Crystals of space group P4/mbm that contain silicon: density and lattice parameter a

Here are 8 crystals of space group P4/mbm that contain silicon, each with its density and lattice parameter a as calculated by PBEsol. The calculations were run in VASP 6.6.1.

| crystal | density (g/cm³) | a (Å) |
|---|---|---|
| Li3Si2 | 1.674 | 7.30 |
| Ti2VSi2 | 4.752 | 6.43 |
| Zr2TiSi2 | 5.512 | 6.82 |
| La3Si2 | 5.866 | 7.83 |
| Ti2PdSi2 | 5.924 | 6.21 |
| Tl3SiF7 | 7.158 | 7.86 |
| Ti2IrSi2 | 7.945 | 6.10 |
| Lu2Pd2Si | 10.356 | 7.14 |

The largest lattice parameter a belongs to Tl3SiF7 (7.86 Å), while Ti2IrSi2 has the smallest (6.10 Å). The density does not appear to follow the lattice parameter a in any clear way for this set of crystals. If we separate the 4 crystals that contain titanium from the rest, the mean lattice parameter a comes to 6.39 Å for that group and 7.53 Å for the others.